# Table of substitution energy, density of states near the Fermi level and maximum atomic spin moment for point defects in crystals that contain nickel

Below are the substitution energy, density of states near the Fermi level and maximum atomic spin moment of 9 point defects in crystals that contain nickel. All values were calculated with PBE using VASP 6.6.1.

```
crystal     crystal structure                      defect  substitution energy (eV)  DOS within 0.4 eV of the Fermi level (states/eV per atom)  max. spin moment of an atom (μB)
Ni4Si3Ge                   Pm  Co-doped, cell of 32 atoms                       1.8                                                        0.4                               1.7
AlNi                CsCl type  Cr-doped, cell of 32 atoms                       1.6                                                        0.5                               2.8
V3Co2NiSi3               P3m1  Zn-doped, cell of 36 atoms                       2.1                                                        0.6                               1.1
Mn3Ni3AsP2                P-6  Al-doped, cell of 27 atoms                       1.4                                                        0.7                               2.6
V6Ni16Si7               Fm-3m  Ge-doped, cell of 29 atoms                       1.1                                                        0.9                               1.0
FeNi                     Cmmm  Ru-doped, cell of 36 atoms                       0.5                                                        0.9                               2.7
Fe3Co2Ni                P-3m1  Cu-doped, cell of 36 atoms                       0.3                                                        1.0                               2.8
NiPd5                   P-3m1  Li-doped, cell of 24 atoms                      −1.2                                                        1.4                               0.9
Ni3Pt2                   C2/m  Fe-doped, cell of 30 atoms                      −0.4                                                        1.4                               3.0
```

Substitution energy ranges from −1.2 eV for Li-doped NiPd5 to 2.1 eV for Zn-doped V3Co2NiSi3. In most cases, the crystals whose density of states near the Fermi level is higher have a lower substitution energy. Zn-doped V3Co2NiSi3 and Co-doped Ni4Si3Ge go against this tendency. The density of states near the Fermi level of Zn-doped V3Co2NiSi3 is higher (0.6 states/eV per atom against 0.4 states/eV per atom), but its substitution energy is higher (2.1 eV against 1.8 eV).

For the defect energies, the defects are neutral and the reference for exchanged atoms is the pure elements.